# Crystals that contain gallium: band gaps

The band gaps given here for 11 crystals that contain gallium are computed values. They come from HSE06+D3(BJ) calculations carried out with VASP 6.6.1. The atomic positions and cell shapes were taken from a prior r2SCAN+D3(BJ) relaxation. Unlike the other columns, the mean atomic mass is not computed. It is fixed by the composition.

<table>
<tr><th>crystal</th><th>structure</th><th>mean atomic mass (u)</th><th>band gap (eV)</th></tr>
<tr><td>GaTe</td><td>NiAs type</td><td>98.7</td><td>0.0</td></tr>
<tr><td>GaTe</td><td>C2/m</td><td>98.7</td><td>1.7</td></tr>
<tr><td>GaTe</td><td>P6_3/mmc</td><td>98.7</td><td>0.9</td></tr>
<tr><td>GaSe</td><td>P6_3/mmc</td><td>74.3</td><td>0.0</td></tr>
<tr><td>GaSe</td><td>R-3m</td><td>74.3</td><td>1.7</td></tr>
<tr><td>GaSe</td><td>P-6m2</td><td>74.3</td><td>1.9</td></tr>
<tr><td>GaIn3S4</td><td>Cm</td><td>67.8</td><td>1.7</td></tr>
<tr><td>GaInS2</td><td>C2/m</td><td>62.2</td><td>2.1</td></tr>
<tr><td>GaInS2</td><td>P6_3mc</td><td>62.2</td><td>2.0</td></tr>
<tr><td>GaInS3</td><td>Cmc2_1</td><td>56.1</td><td>2.8</td></tr>
<tr><td>GaS</td><td>R-3m</td><td>50.9</td><td>2.4</td></tr>
</table>

The 5 crystals that contain sulfur have a mean band gap of 2.2 eV. For the others, the mean is 1.0 eV. In this table, the mean atomic mass mostly falls as the band gap rises. A few crystals may depart from this. The trend does not hold for GaTe (C2/m) and GaSe (P6_3/mmc). GaTe (C2/m) has a larger band gap than GaSe (P6_3/mmc) (1.7 eV and 0.0 eV). Its mean atomic mass of 98.7 u is still higher than the 74.3 u of GaSe (P6_3/mmc). Another exception is found for GaSe (P-6m2) and GaIn3S4. The band gap of GaSe (P-6m2) is larger, at 1.9 eV compared with 1.7 eV for GaIn3S4. Yet the mean atomic mass of GaSe (P-6m2) is higher, at 74.3 u compared with 67.8 u.